## Density of states near the Fermi level and maximum shift of a host atom of point defects in crystals that contain palladium

The table below lists the density of states near the Fermi level and maximum shift of a host atom of 7 point defects in crystals that contain palladium, all calculated with LDA in the unnamed code.

```json
[
  {"crystal": "CoPdTe4", "crystal structure": "P2/m", "defect": "B interstitial, −1.6% biaxial strain in the (001) plane, cell of 25 atoms", "DOS within 0.4 eV of the Fermi level (states/eV per atom)": 0.48, "max. shift of a host atom (Å)": 1.768},
  {"crystal": "Cu3Au4PdSn4", "crystal structure": "C2/m", "defect": "Pd-on-Cu antisite (site 1 of 3), cell of 36 atoms", "DOS within 0.4 eV of the Fermi level (states/eV per atom)": 0.34, "max. shift of a host atom (Å)": 0.167},
  {"crystal": "CoPd2RuSi8", "crystal structure": "P2/m", "defect": "Si-on-Pd antisite (site 1 of 2), cell of 24 atoms", "DOS within 0.4 eV of the Fermi level (states/eV per atom)": 0.32, "max. shift of a host atom (Å)": 0.056},
  {"crystal": "PdPtSiGe", "crystal structure": "Pm", "defect": "Ge vacancy (next to 2 Pd, 4 Pt and 2 Si), cell of 31 atoms", "DOS within 0.4 eV of the Fermi level (states/eV per atom)": 0.26, "max. shift of a host atom (Å)": 0.110},
  {"crystal": "Co3PdSi8", "crystal structure": "Cmmm", "defect": "N interstitial, cell of 25 atoms", "DOS within 0.4 eV of the Fermi level (states/eV per atom)": 0.24, "max. shift of a host atom (Å)": 0.512},
  {"crystal": "NiPdSi", "crystal structure": "P-62m", "defect": "Ni-on-Pd antisite, cell of 27 atoms", "DOS within 0.4 eV of the Fermi level (states/eV per atom)": 0.24, "max. shift of a host atom (Å)": 0.112},
  {"crystal": "Pd2Si", "crystal structure": "P-62m", "defect": "Pd vacancy (4-fold site), cell of 26 atoms", "DOS within 0.4 eV of the Fermi level (states/eV per atom)": 0.22, "max. shift of a host atom (Å)": 0.234}
]
```

Knowing the maximum shift of a host atom of a crystal in this table tells us little about its density of states near the Fermi level. The mean density of states near the Fermi level is 0.35 states/eV per atom for the 3 crystals that contain cobalt and 0.27 states/eV per atom for all other crystals in the table. The highest density of states near the Fermi level in the table belongs to the B interstitial in CoPdTe4 (0.48 states/eV per atom), the lowest to the Pd vacancy in Pd2Si (0.22 states/eV per atom).